In the table below, 11 crystals that contain iron are listed together with their density, mean nearest-neighbour distance, formation energy and net spin moment per atom, which were calculated with PBE using the unnamed plane-wave code.

```
crystal,structure,density (g/cm³),mean nearest-neighbour distance (Å),formation energy (eV/atom),net moment per atom (μB)
FePO4,P3_121,2.78,1.6035,-1.8217,0.8
Cd3FeO4,Fmmm,6.28,2.0194,-0.8833,0.3
FeCuTeO,P3m1,6.32,2.1292,-0.2638,1.0
Mn6FePd,Pm-3,8.87,2.2191,0.1631,0.6
MnFe3,Cmmm,8.20,2.4390,0.0396,1.8
FeCo6Ni5,P3m1,8.89,2.4687,-0.0066,1.3
AlFe3,Fm-3m,6.83,2.4856,-0.1895,1.5
MnFe2Ni5,Pmmm,8.34,2.4975,-0.0448,1.5
FeNi4Pt2,R-3m,12.66,2.5498,-0.0057,0.9
Fe2CoNi3Pt2,C2/m,12.18,2.5848,-0.1217,1.3
Fe4NiPd3Pt4,P1,13.45,2.6096,-0.1307,1.3
```

Fe4NiPd3Pt4 is found to have the largest mean nearest-neighbour distance in the table (2.6096 Å), while FePO4 has the smallest (1.6035 Å). Crystals with a higher density mostly have a larger mean nearest-neighbour distance as well. Mn6FePd and AlFe3 run against this tendency. Although Mn6FePd has the higher density (8.87 g/cm³, compared with 6.83 g/cm³ for AlFe3), its mean nearest-neighbour distance of 2.2191 Å is smaller than the 2.4856 Å of AlFe3. The tendency is also not followed by FeCo6Ni5 and MnFe2Ni5. For FeCo6Ni5, the density (8.89 g/cm³) is higher than for MnFe2Ni5 (8.34 g/cm³), but the mean nearest-neighbour distance (2.4687 Å) is smaller than for MnFe2Ni5 (2.4975 Å).